## Results on volume per atom, maximum zone-centre phonon frequency without LO shift and band gap for crystals that contain aluminium

Listed here are 9 crystals that contain aluminium with their volume per atom, maximum zone-centre phonon frequency without LO shift and band gap, each obtained from a PBE calculation in the unnamed plane-wave code.

| crystal | structure | volume per atom (Å³) | max. phonon at Γ, no LO shift (cm⁻¹) | band gap (eV) |
|---|---|---|---|---|
| AlIn4Sb3As2 | R3m | 32.42 | 303 | 0.000 |
| NaAlHg2As2 | Ibam | 25.59 | 319 | 0.000 |
| Al3SbAs2 | I-4m2 | 25.60 | 358 | 1.091 |
| TiAl3Ru2 | Pmmm | 14.45 | 380 | 0.000 |
| Al3Ir | P6_3/mmc | 14.60 | 398 | 0.000 |
| ScAlIn2O4 | P-3m1 | 13.46 | 603 | 0.000 |
| AlBP2 | P3m1 | 16.14 | 685 | 0.480 |
| LaYAl2O6 | R32 | 10.80 | 727 | 4.540 |
| NbAlO4 | C2/m | 12.05 | 902 | 3.584 |

In general, the volume per atom is smaller where the maximum zone-centre phonon frequency without LO shift is higher, with some exceptions. The trend does not hold for AlBP2 and TiAl3Ru2. Although AlBP2 has the higher maximum zone-centre phonon frequency without LO shift (685 cm⁻¹ against 380 cm⁻¹), its volume per atom is larger: 16.14 Å³ against 14.45 Å³. For maximum zone-centre phonon frequency without LO shift, the range runs from 303 cm⁻¹ for AlIn4Sb3As2 up to 902 cm⁻¹ for NbAlO4.